### Crystals of three elements: density and volume per atom

Here you will find calculated values of the density and volume per atom for 9 crystals of three elements. The calculations were done with PET-MAD-S 1.6 in UPET 0.3.1. Unlike the other columns, the mean atomic mass was not calculated but taken from the formula of each crystal.

\begin{tabular}{lrrrr}
\hline
crystal & structure & density (g/cm³) & volume per atom (Å³) & mean atomic mass (u) \\
\hline
Al5GaSb6 & Pmm2 & 4.394 & 29.45 & 77.93 \\
InAlN2 & P-6m2 & 5.631 & 12.52 & 42.45 \\
ReMoO6 & P42\_12 & 5.872 & 13.37 & 47.27 \\
SrSnO3 & I4/mcm & 6.372 & 13.25 & 50.87 \\
Zr4HfN5 & Immm & 8.444 & 12.06 & 61.34 \\
Pb2PF & R-3m & 8.476 & 22.74 & 116.09 \\
La3Pt3As4 & I-43d & 9.757 & 22.15 & 130.17 \\
LuInPd & P-62m & 10.632 & 20.63 & 132.07 \\
Cr3Co3Ir2 & P-6m2 & 12.844 & 11.59 & 89.65 \\
\hline
\end{tabular}

Looking at the mean atomic mass and the density side by side, the two tend to rise together. Not every pair follows the trend. Al5GaSb6, whose mean atomic mass is higher than that of ReMoO6 (77.93 u versus 47.27 u), has a density of 4.394 g/cm³, which is lower than the 5.872 g/cm³ found for ReMoO6. The greater room taken up by the atoms of Al5GaSb6 accounts for its lower density. At 29.45 Å³ per atom against 13.37 Å³ for ReMoO6, this outweighs the effect of the heavier atoms in Al5GaSb6.